Here we compare 12 crystals that contain fluorine by their formation energy, band gap on the k-point mesh and maximum atomic spin moment. The values are not measured but calculated, with PBE+U in VASP 6.6.1. Zero stands for any gap under 0.1 eV.

| crystal | structure | formation energy (eV/atom) | gap on the k-point mesh (eV) | max. spin moment of an atom (μB) |
|---|---|---|---|---|
| K3CaNi2F9 | P4/mmm | -3.002 | 5.0 | 1.85 |
| CsVO2F2 | Pnma | -2.736 | 3.6 | 0.00 |
| NaSrCo2F7 | Imma | -2.993 | 3.2 | 2.79 |
| RbGaCoF6 | Imma | -2.826 | 3.2 | 2.79 |
| LiVNiF6 | P4_2nm | -2.949 | 2.6 | 1.89 |
| VCdF5 | Cmcm | -2.896 | 2.2 | 1.90 |
| Li2MgMnF7 | Ima2 | -3.202 | 1.8 | 3.81 |
| Cr2CuF7 | C2/c | -2.674 | 0.9 | 2.91 |
| MnTlCu2F7 | C2/c | -2.196 | 0.8 | 4.59 |
| Cs2MnNi3F12 | R-3m | -2.605 | 0.7 | 3.08 |
| Tl2CoAuF6 | P-1 | -1.868 | 0.6 | 2.76 |
| NaTiFeF6 | P321 | -3.137 | 0.3 | 3.80 |

There is a tendency for maximum atomic spin moment and band gap on the k-point mesh to run in opposite directions: a larger maximum atomic spin moment generally comes with a smaller band gap on the k-point mesh. Compare Li2MgMnF7 with Tl2CoAuF6. The maximum atomic spin moment of Li2MgMnF7 is 3.81 μB, that of Tl2CoAuF6 2.76 μB, and yet the band gap on the k-point mesh of Li2MgMnF7 (1.8 eV) is larger than that of Tl2CoAuF6 (0.6 eV). With a maximum atomic spin moment of 2.79 μB, RbGaCoF6 is very close to Tl2CoAuF6, at 2.76 μB. The band gap on the k-point mesh is another matter: 3.2 eV for RbGaCoF6, 0.6 eV for Tl2CoAuF6.